# Defect formation energy and gap between filled and empty levels of point defects in crystals that contain carbon from calculation

The table below lists the defect formation energy and gap between filled and empty levels of 10 point defects in crystals that contain carbon. I calculated all values with r2SCAN in VASP 6.6.1.

```
crystal  crystal structure                                            defect  defect formation energy (eV)  gap between filled and empty levels (eV)
ZrSiC2                 R3m                      Si vacancy, cell of 63 atoms                          6.82                                     0.070
SnC                 P6_3mc  Sn-on-C antisite (site 1 of 3), cell of 48 atoms                          5.03                                     0.000
ZrC            zinc blende                 Zr interstitial, cell of 33 atoms                          4.82                                     0.000
SiC            zinc blende                Si-on-C antisite, cell of 54 atoms                          4.22                                     0.980
Si5C3                P-43m                 Si interstitial, cell of 33 atoms                          3.05                                     0.066
SiGe3C4                 Cm         C vacancy (site 4 of 4), cell of 31 atoms                          3.05                                     0.197
Si5PbC6                 Pm         C vacancy (site 1 of 6), cell of 23 atoms                          2.14                                     0.000
KCSN                  Pbcm                       S vacancy, cell of 31 atoms                          1.41                                     4.577
SiGe2C3                 Cm  Si-on-C antisite (site 3 of 3), cell of 36 atoms                          0.84                                     0.344
HfC            zinc blende                 Cu interstitial, cell of 33 atoms                         -0.39                                     0.000
```

Of all the crystals here, the Si vacancy in ZrSiC2 has the highest defect formation energy (6.82 eV), while the Cu interstitial in HfC has the lowest (-0.39 eV). The defect formation energy and the gap between filled and empty levels do not appear to be related in any clear way here.

The defect energies assume that atoms are exchanged with the pure elements, and the defects carry no charge.